A table of densities of states near the Fermi level for crystals of space group P4mm

CP2K calculations at the PBE level supplied the densities of states near the Fermi level of the 8 crystals of space group P4mm collected here. The structures themselves come from an earlier relaxation with PBEsol. One column stands apart: the mean atomic mass follows from the composition, not from the calculations.

```
crystal,mean atomic mass (u),DOS within 0.2 eV of the Fermi level (states/eV per atom)
NbWSi3Ge,72.3,0.240
CaNb2PbO6,52.9,0.303
RuSbO3,54.2,0.426
TaMo2SbN2,87.1,0.439
NbAlNiRu,69.9,0.858
AlAg2Ru2As,86.6,0.913
NiIrRuGe,106.2,1.454
Ni3Pd2Pt3,121.8,2.058
```

Sorting the table by mean atomic mass reveals a broad trend: crystals with a higher mean atomic mass mostly have a higher density of states near the Fermi level too. The rule does not hold for every pair. NbWSi3Ge has a higher mean atomic mass than RuSbO3 (72.3 u against 54.2 u), yet a lower density of states near the Fermi level (0.240 states/eV per atom against 0.426 states/eV per atom).